# Calculated formation energy, Young's modulus, longitudinal speed of sound and Poisson's ratio for crystals that contain fluorine

For this exercise we calculated the formation energy, Young's modulus, longitudinal speed of sound and Poisson's ratio of 6 crystals that contain fluorine with r2SCAN, using VASP, and collected the results in the table.

```
crystal         structure  formation energy (eV/atom)  Young's modulus (GPa)  longitudinal speed of sound (km/s)  Poisson's ratio
BaSiF6               R-3m                      −3.842                     77                                 4.8            0.301
Ca3CdF8             Pm-3m                      −3.818                    110                                 6.2            0.310
RbMgF3   cubic perovskite                      −3.573                    126                                 5.9            0.234
HfNF         half-Heusler                      −2.710                    254                                 5.9            0.320
LaCN2F               Cmcm                      −1.963                    112                                 5.7            0.324
CuGePF             P4/mmm                      −0.582                    131                                 5.5            0.255
```

Compare the Young's modulus with the formation energy: where one is higher, the other is usually higher too. Compare RbMgF3 with LaCN2F. Although RbMgF3 has the higher Young's modulus of the two (126 GPa against 112 GPa), its formation energy of −3.573 eV/atom is lower than the −1.963 eV/atom of LaCN2F. The formation energy is highest for CuGePF, at −0.582 eV/atom, and lowest for BaSiF6, at −3.842 eV/atom.